## Calculated volume per atom, formation energy and density of states near the Fermi level of crystals of space group P3m1 that contain tin

Calculations with PBE, carried out in VASP 6.6.1, provide the volume per atom, formation energy and density of states near the Fermi level of the 11 crystals of space group P3m1 that contain tin listed below.

```
crystal,volume per atom (Å³),formation energy (eV/atom),DOS within 0.2 eV of the Fermi level (states/eV per atom)
Ge2Sn3Pb,33.60,0.156,0.20
Ge2Sn,28.00,0.045,0.08
NbSnPbC,22.34,0.660,0.62
TaSnPbC,22.24,0.713,0.61
VSnPbC,21.28,0.748,0.80
InCuAu2Sn,20.69,-0.079,0.34
NiCu2AuSn4,19.81,-0.130,0.34
Ti3Ge2SnC2,17.68,0.212,0.51
Si3Ge2Sn2C3,17.16,0.472,0.11
Mo3GeSnC3,15.77,0.539,0.52
HfTiSnN3,13.62,-1.011,0.10
```

Of the crystals in the table, VSnPbC has the highest density of states near the Fermi level, at 0.80 states/eV per atom, and Ge2Sn has the lowest, at 0.08 states/eV per atom. As a rule, though not without exceptions, the crystals with the higher density of states near the Fermi level are also those with the higher formation energy.

This does not hold for InCuAu2Sn and Si3Ge2Sn2C3. The density of states near the Fermi level is 0.34 states/eV per atom for InCuAu2Sn and 0.11 states/eV per atom for Si3Ge2Sn2C3, whereas the formation energy is -0.079 eV/atom for InCuAu2Sn and 0.472 eV/atom for Si3Ge2Sn2C3, so that the formation energy of InCuAu2Sn is lower. A further exception concerns NiCu2AuSn4 and Ge2Sn: NiCu2AuSn4 has the higher density of states near the Fermi level (0.34 states/eV per atom against 0.08 states/eV per atom), yet its formation energy (-0.130 eV/atom) is lower than that of Ge2Sn (0.045 eV/atom).